For 12 crystals of space group P-6m2, the formation energies were calculated with PBEsol, using GPAW. The results are given in the following table. The column for the mean atomic mass was determined by the formula of each compound, not by the calculations.

| crystal | mean atomic mass (u) | formation energy (eV/atom) |
|---|---|---|
| Ti2P4Te | 50 | 0.04 |
| Ti2P4Se | 43 | -0.08 |
| Fe6Si2GeSn3 | 68 | -0.14 |
| Ga5Cd | 77 | 0.02 |
| Co3SiGe | 56 | -0.24 |
| Ca2Y2Bi2C | 98 | -0.36 |
| Al2Ni7Pb2 | 80 | -0.08 |
| Y4BiSbS3 | 87 | -1.54 |
| TaCo4Mo | 85 | -0.14 |
| NiRh5 | 96 | 0.07 |
| Y4SbAsS3 | 72 | -1.62 |
| LuY3Zr4Hf8 | 140 | 0.06 |

Within this set of crystals, the formation energy and the mean atomic mass showed no clear connection. The formation energy ranged from -1.62 eV/atom for Y4SbAsS3 to 0.07 eV/atom for NiRh5. For the rest of the table the mean formation energy was -0.07 eV/atom, whereas for the 4 crystals that contain yttrium it was -0.86 eV/atom.